# Results for crystals of two elements: volumes per atom

Here we have 14 crystals of two elements. Their volumes per atom were computed with PBE, using VASP. The mean atomic mass simply comes from the formula and is not an output of the calculations.

<table>
<tr><th>crystal</th><th>structure</th><th>mean atomic mass (u)</th><th>volume per atom (Å³)</th></tr>
<tr><td>BI</td><td>P4/nmm</td><td>68.86</td><td>29.2</td></tr>
<tr><td>VN</td><td>I4mm</td><td>32.47</td><td>8.8</td></tr>
<tr><td>TaSi</td><td>P4/nmm</td><td>104.52</td><td>15.8</td></tr>
<tr><td>SnCl</td><td>R-3m</td><td>77.08</td><td>25.3</td></tr>
<tr><td>Si6N</td><td>Pm-3m</td><td>26.07</td><td>27.1</td></tr>
<tr><td>ReBi2</td><td>Pn-3m</td><td>201.39</td><td>35.3</td></tr>
<tr><td>HgTe</td><td>P-43m</td><td>164.09</td><td>29.1</td></tr>
<tr><td>NbAg4</td><td>Im-3m</td><td>104.88</td><td>23.8</td></tr>
<tr><td>Ti3C</td><td>Fm-3m</td><td>38.90</td><td>12.7</td></tr>
<tr><td>ZrC4</td><td>P6/mmm</td><td>27.85</td><td>10.4</td></tr>
<tr><td>CaHf</td><td>rock salt</td><td>109.28</td><td>31.6</td></tr>
<tr><td>Pb2Cl3</td><td>R-3c</td><td>104.15</td><td>28.7</td></tr>
<tr><td>AlRh</td><td>CsCl type</td><td>64.95</td><td>13.5</td></tr>
<tr><td>Ti2Ru</td><td>cubic Laves</td><td>65.60</td><td>15.3</td></tr>
</table>

The volume per atom runs from 8.8 Å³ for VN up to 35.3 Å³ for ReBi2. On the whole, the mean atomic mass follows the volume per atom: a crystal with a larger volume per atom usually has a higher mean atomic mass. The tendency does not hold for BI compared with NbAg4. Although the volume per atom of BI is larger, at 29.2 Å³ against 23.8 Å³, its mean atomic mass of 68.86 u is lower than the 104.88 u of NbAg4. The volume per atom hardly separates BI (29.2 Å³) from HgTe (29.1 Å³), while the mean atomic mass does: 68.86 u for BI, 164.09 u for HgTe.